### Ionisation energy and minimum direct gap of films that contain titanium

Below are ionisation energy and minimum direct gap of 10 films that contain titanium, calculated with PBEsol using VASP.

| crystal | crystal structure | film | ionisation energy (eV) | minimum direct gap (eV) |
|---|---|---|---|---|
| MgTiIn2N4(11-20) | P-6m2 | 5.3 Å | 4.502 | 0.36 |
| TiSi3C4(11-20) | P3m1 | 7.8 Å | 4.895 | 0.76 |
| HfTiSe4(110) | I4_1/amd | 9.3 Å | 5.955 | 0.78 |
| Hf2Ti2SeO7(100) | – | 12 Å, Se at the surface | 6.027 | 1.31 |
| TiGeO4(010) | Cmmm | 12.9 Å | 7.800 | 1.34 |
| Hf3Ti2O10(100) | – | 9 Å, Ti at the surface | 5.888 | 1.54 |
| TiMoN2O2(001) | C2/m | 18.9 Å | 6.431 | 1.56 |
| TiO2(101) | P4_2/mnm | 9.9 Å | 6.755 | 2.11 |
| HfTiO4(100) | C2/m | 18.1 Å | 7.150 | 3.43 |
| ZrTiO4(001) | C2/m | 6.5 Å | 8.439 | 3.63 |

At 8.439 eV, the ionisation energy of ZrTiO4(001) is the highest here. The ionisation energy of MgTiIn2N4(11-20), 4.502 eV, is the lowest. Where the minimum direct gap is larger, the ionisation energy is mostly higher as well. Hf3Ti2O10(100) breaks the pattern relative to Hf2Ti2SeO7(100), with a larger minimum direct gap (1.54 eV vs 1.31 eV) but a lower ionisation energy (5.888 eV vs 6.027 eV). Averaged over the 7 crystals that contain oxygen, the ionisation energy is 6.927 eV, against 5.117 eV for the rest.